# Density and formation energy of crystals that contain tellurium

Here we give the density and formation energy of 16 crystals that contain tellurium. The values come from LDA calculations in VASP 6.6.1. Note one point about the mean atomic mass. It is taken from the formula, not calculated.

| crystal | density (g/cm³) | formation energy (eV/atom) | mean atomic mass (u) |
|---|---|---|---|
| ZrHf3Te2S2O4 (P1) | 8.7 | -2.512 | 84 |
| MoTe3O12 (Cmmm) | 5.2 | -1.356 | 42 |
| Zr2TeN (Pmm2) | 7.7 | -1.057 | 81 |
| ZrTe (NiAs type) | 8.0 | -0.966 | 109 |
| Sc2GeTe4 (I-4m2) | 5.8 | -0.822 | 96 |
| Zn5CdTeSe3S2 (Cm) | 5.4 | -0.627 | 72 |
| Cd6TeSe5 (R3) | 5.9 | -0.499 | 100 |
| Cd4SnTe2S3 (I4mm) | 6.6 | -0.410 | 92 |
| Mg2ZnHg3Te6 (Cm) | 6.4 | -0.400 | 123 |
| Cd3HgTe4 (Pm-3m) | 8.3 | -0.205 | 131 |
| Hg7Te5S2 (Cm) | 8.1 | -0.153 | 150 |
| Hg7Te5Se2 (Cm) | 8.2 | -0.149 | 157 |
| Hg5Te3Se2 (R-3m) | 10.3 | -0.091 | 154 |
| SnTe2 (Fd-3m) | 7.0 | -0.086 | 125 |
| CoSb6Te2 (P-62m) | 7.6 | 0.132 | 116 |
| Zn3GeTe (Pmmm) | 6.3 | 0.194 | 79 |

As a rule, the mean atomic mass is higher where the density is higher. The rule does not always hold. SnTe2 and ZrHf3Te2S2O4 are a counterexample. With 8.7 g/cm³ against 7.0 g/cm³, ZrHf3Te2S2O4 has the higher density. But its mean atomic mass is lower: 84 u, against 125 u for SnTe2.

Density equals mean atomic mass divided by volume per atom. For SnTe2 the mean atomic mass is larger than for ZrHf3Te2S2O4. But the volume per atom is larger too, 29.7 Å³ against 16.1 Å³. The volume wins, and SnTe2 is less dense. A further case does not fit either. For Zr2TeN the density is 7.7 g/cm³, and for Cd6TeSe5 it is 5.9 g/cm³. The density of Zr2TeN is therefore higher. Its mean atomic mass, however, is lower: 81 u for Zr2TeN and 100 u for Cd6TeSe5. Cd6TeSe5 is less dense than Zr2TeN because its atoms take up more room. The volume per atom is 28.2 Å³ for Cd6TeSe5 and 17.5 Å³ for Zr2TeN. This is enough to outweigh the heavier atoms of Cd6TeSe5, since density is mass per atom over volume per atom. Hg5Te3Se2 has the highest density in the table, 10.3 g/cm³. MoTe3O12 has the lowest, 5.2 g/cm³.